Below are maximum atomic spin moment and gap between filled and empty levels for 15 point defects in crystals that contain phosphorus. The values come from HSEsol calculations run in VASP 6.6.1. Geometries were taken from PBEsol relaxations done before these calculations.

| crystal | crystal structure | defect | max. spin moment of an atom (μB) | gap between filled and empty levels (eV) |
|---|---|---|---|---|
| In2AsP | P3m1 | P-on-In antisite (next to 1 As and 3 P), cell of 36 atoms | 0.00 | 0.727 |
| Cd2PI | P3m1 | P vacancy, cell of 35 atoms | 0.04 | 0.000 |
| Al5Sb2P3 | I-4m2 | 4% Zn | 0.04 | 0.000 |
| Al2AsP | Cm | As vacancy (site 3 of 3), cell of 47 atoms | 0.06 | 0.456 |
| BP | zinc blende | P vacancy, cell of 31 atoms | 0.09 | 0.000 |
| AlInP2 | P3m1 | Si-doped, cell of 36 atoms | 0.12 | 0.082 |
| Al4Sb3P | P-43m | Sb interstitial, cell of 33 atoms | 0.12 | 0.055 |
| In6AsP5 | C222 | 10% Ge | 0.19 | 0.000 |
| BaSrPI | R3m | Ba vacancy, cell of 27 atoms | 0.23 | 0.708 |
| Al3Tl3SbAs2P3 | P31m | Tl vacancy (next to 3 P and 1 Sb), cell of 35 atoms | 0.32 | 0.194 |
| ScInPN | R3m | P vacancy, cell of 27 atoms | 0.36 | 0.082 |
| KNiPS4 | P4_2/mnm | Ba-doped, cell of 28 atoms | 0.47 | 0.000 |
| FePS3 | – | P vacancy, sheet, cell of 29 atoms | 0.58 | 1.061 |
| Ti4PbP6O24 | R-3 | Ti vacancy (site 2 of 2), cell of 34 atoms | 0.63 | 0.000 |
| NaPF6 | R-3 | P vacancy, cell of 31 atoms | 0.77 | 0.574 |

Across these crystals, maximum atomic spin moment does not follow gap between filled and empty levels in any clear way.